**Tabulated electron affinity and minimum direct gap of sheets that contain bismuth**

The table below lists the electron affinity and minimum direct gap of 6 sheets that contain bismuth, calculated with PBE+D3 in SIESTA 5.4.2.

| crystal | form | electron affinity (eV) | minimum direct gap (eV) |
|---|---|---|---|
| Bi2S3 | turned 180°, S over S | 5.45 | 1.0 |
| Bi2Sb2Te3Se3 | 2 layers | 4.69 | 0.4 |
| LaBiS2O | 2 layers | 4.62 | 0.7 |
| Bi2Te2Se | turned 180°, Te over Te | 4.52 | 0.9 |
| BiSbTe3 | single layer | 4.36 | 1.1 |
| CdBiClO2 | 2 layers | 3.77 | 3.1 |

A crystal with a larger minimum direct gap usually has a smaller electron affinity, with some exceptions. Bi2S3 and LaBiS2O run against this tendency. Bi2S3 has the larger minimum direct gap of the two (1.0 eV and 0.7 eV), while its electron affinity is larger (5.45 eV and 4.62 eV). Among these crystals, CdBiClO2 has the largest minimum direct gap, at 3.1 eV, and Bi2Sb2Te3Se3 the smallest, at 0.4 eV. Splitting the table by whether the crystals contain tellurium gives a mean minimum direct gap of 0.8 eV for those 3 and 1.6 eV for the rest.